**Computed minimum optical phonon frequency, volume per atom and lattice parameter c for crystals of space group Cm that contain phosphorus**

Listed below are 15 crystals of space group Cm that contain phosphorus together with their minimum optical phonon frequency, volume per atom and lattice parameter c. These quantities were computed at the r2SCAN level, and the unnamed code was used for all calculations.

| crystal | min. optical phonon at Γ (cm⁻¹) | volume per atom (Å³) | c (Å) |
|---|---|---|---|
| Ga6SbAsP4 | 70 | 21.9 | 6.8539 |
| Ga4SbP3 | 60 | 22.2 | 6.8900 |
| Al6SbAsP4 | 86 | 22.2 | 6.8843 |
| AlInBP3 | 99 | 18.7 | 5.4237 |
| B4SbAsP2 | 142 | 13.7 | 5.8644 |
| AlIn2As2P | 63 | 25.5 | 5.8943 |
| AlGaIn2P4 | 61 | 22.9 | 6.9751 |
| Al4SbP3 | 77 | 22.5 | 6.9215 |
| In4SbP3 | 41 | 27.9 | 7.4336 |
| Al6SbAs3P2 | 80 | 23.0 | 6.6065 |
| In4SbAsP2 | 40 | 28.7 | 7.4919 |
| In6SbAsP4 | 48 | 27.6 | 7.4010 |
| Ga3BP3N | 90 | 15.8 | 6.1852 |
| AlGa3As2P2 | 71 | 21.5 | 6.7895 |
| Al4SbAsP2 | 74 | 23.2 | 6.9786 |

In most cases, the volume per atom is smaller where the minimum optical phonon frequency is higher. A deviation is observed for Al4SbAsP2 compared with Ga4SbP3. Its minimum optical phonon frequency is higher (74 cm⁻¹ against 60 cm⁻¹), but its volume per atom (23.2 Å³) is larger than that of Ga4SbP3 (22.2 Å³). A further exception is found for Al6SbAs3P2 and Ga6SbAsP4. Although the minimum optical phonon frequency of Al6SbAs3P2 is higher (80 cm⁻¹ against 70 cm⁻¹), its volume per atom is larger (23.0 Å³ against 21.9 Å³). Down the group, the minimum optical phonon frequency decreases monotonically: Al4SbP3 77 cm⁻¹, Ga4SbP3 60 cm⁻¹, In4SbP3 41 cm⁻¹.